This entry covers 14 crystals that contain indium. Their density of states near the Fermi level and Fermi velocity were calculated with r2SCAN, using VASP. All calculations start from structures that had been relaxed with PBEsol. The mean atomic mass is given for reference. It follows from the formula alone.

\begin{tabular}{lrrrr}
\hline
crystal & structure & DOS within 0.2 eV of the Fermi level (states/eV per atom) & mean atomic mass (u) & mean Fermi velocity (×10⁵ m/s) \\
\hline
In2AsN & R3m & 0.2 & 80 & 3.9 \\
InBi & P4/nmm & 0.3 & 162 & 7.0 \\
InCuTeO & Pmm2 & 0.3 & 80 & 4.1 \\
InHg3 & I4/mmm & 0.3 & 179 & 12.5 \\
InCuAgSn & P3m1 & 0.4 & 101 & 9.9 \\
GaInSb2 & Cm & 0.4 & 107 & 9.5 \\
InAuO2 & P3m1 & 0.4 & 86 & 2.8 \\
In2SbAs & Cm & 0.4 & 107 & 9.2 \\
AlInSbAs & R3m & 0.4 & 85 & 8.2 \\
YInPd2 & Heusler & 0.5 & 104 & 7.1 \\
InNiPdSn & P3m1 & 0.5 & 100 & 6.0 \\
TbZn2In & Heusler & 0.5 & 101 & 3.3 \\
InSb & R-3m & 0.5 & 118 & 12.7 \\
In2CoCu & Heusler & 0.6 & 88 & 5.7 \\
\hline
\end{tabular}

The highest Fermi velocity here is 12.7 ×10⁵ m/s, for InSb. The lowest is 2.8 ×10⁵ m/s, for InAuO2. The mean atomic mass and the Fermi velocity tend to rise together. Some crystals do not follow this. InBi and InCuAgSn do not fit the tendency. The mean atomic mass is 162 u for InBi and 101 u for InCuAgSn. The Fermi velocity is 7.0 ×10⁵ m/s for InBi and 9.9 ×10⁵ m/s for InCuAgSn, so the Fermi velocity of InBi is lower. A similar mean atomic mass does not mean a similar Fermi velocity. InAuO2 has 86 u and 2.8 ×10⁵ m/s, while AlInSbAs has 85 u and 8.2 ×10⁵ m/s. The mean Fermi velocity is 9.9 ×10⁵ m/s for the 4 crystals that contain antimony. It is 6.2 ×10⁵ m/s for the remaining ones.